Shear modulus and minimum optical phonon frequency across crystals of space group Amm2

The table lists the shear modulus and minimum optical phonon frequency of 17 crystals of space group Amm2, calculated with PET-OMAD-S in UPET.

```
crystal      shear modulus (GPa)  min. optical phonon at Γ (cm⁻¹)
Mg7HgTe2Se6                12.41                               22
Zn3Pt3SiSn                 14.20                               29
Cs2HgGeCl6                 10.93                               35
Y2GaSn2Bi                  19.49                               35
Sc2Zn2CdPt                 47.05                               39
GePb4C3                    29.98                               40
La2Hg3Pt3                  24.94                               42
Sr2Zn5Pt5                  40.95                               55
LaHfPt2                    31.07                               57
La2InSi                    22.34                               74
ZrWSi2Ge2                  94.23                               76
Ca2AgSn                    19.76                               77
WMoO5                      76.32                               88
TiNbGe4                    64.05                               90
Zr2TiMoSi8                 84.64                              119
NbWSi3Ge                  135.52                              154
TiSi3C4                   105.57                              175
```

The shear modulus ranges from 10.93 GPa for Cs2HgGeCl6 to 135.52 GPa for NbWSi3Ge. A higher minimum optical phonon frequency tends to go with a higher shear modulus.

Ca2AgSn and Sc2Zn2CdPt go against this tendency: Ca2AgSn has the higher minimum optical phonon frequency (77 cm⁻¹ against 39 cm⁻¹), yet its shear modulus is lower (19.76 GPa against 47.05 GPa). TiNbGe4 and ZrWSi2Ge2 form one more exception. TiNbGe4 has the higher minimum optical phonon frequency, 90 cm⁻¹ against 76 cm⁻¹, but the shear modulus of TiNbGe4, at 64.05 GPa, is lower than the 94.23 GPa we find for ZrWSi2Ge2.